Calculated mean nearest-neighbour distance and surface energy of films that contain germanium

Below are the mean nearest-neighbour distance and surface energy of 19 films that contain germanium. The values are results of PET-OMat-S calculations carried out with UPET.

```
crystal             crystal structure    film  mean nearest-neighbour distance (Å)  surface energy (J/m²)
Si4GeC(11-20)                    P3m1   3.6 Å                                2.060                    0.6
TaSiGe(0001)                   P3_212  13.3 Å                                2.616                    1.7
MnAlGe(100)                    P4/nmm   9.6 Å                                2.510                    1.3
CoGe(001)                       P2_13   9.3 Å                                2.366                    1.3
NiRuGe2(010)                   Pmn2_1   5.6 Å                                2.427                    2.0
WSiGe(001)                       Cmcm   4.6 Å                                2.542                    1.6
Co3Ge2(11-20)                   P-6m2   7.8 Å                                2.362                    1.4
Ge2Sb2Te5(010)                     Cm   9.2 Å                                2.834                    0.1
Si2Ge2SnC(100)                   Imm2   5.6 Å                                2.100                    1.0
SnGeSiC(11-20)                   P3m1   5.6 Å                                2.056                    0.9
TiNbSiGe(010)                      Cm   7.2 Å                                2.602                    1.6
PdPtGe2(010)                   P2_1/m   5.5 Å                                2.493                    1.0
Ni2SiGe(001)                     P2_1  14.1 Å                                2.327                    0.7
LaGeSn(100)                     I-4m2   4.3 Å                                2.850                    0.6
Si5GeC2(010)                       Cm   3.5 Å                                1.917                    1.0
GeSn(100)                        C2/m   5.4 Å                                2.797                    0.3
Ti3Pt3SiGe2(11-20)               P3m1   4.2 Å                                2.466                    1.7
Co5Si3Ge2(100)                   C2/m  12.0 Å                                2.317                    0.3
GeO2(0001)                     P3_121   9.5 Å                                1.756                    0.5
```

With 2.850 Å, LaGeSn(100) has the largest mean nearest-neighbour distance in the table, while GeO2(0001) has the smallest, 1.756 Å. A clear trend of the surface energy with the mean nearest-neighbour distance is not found for these crystals.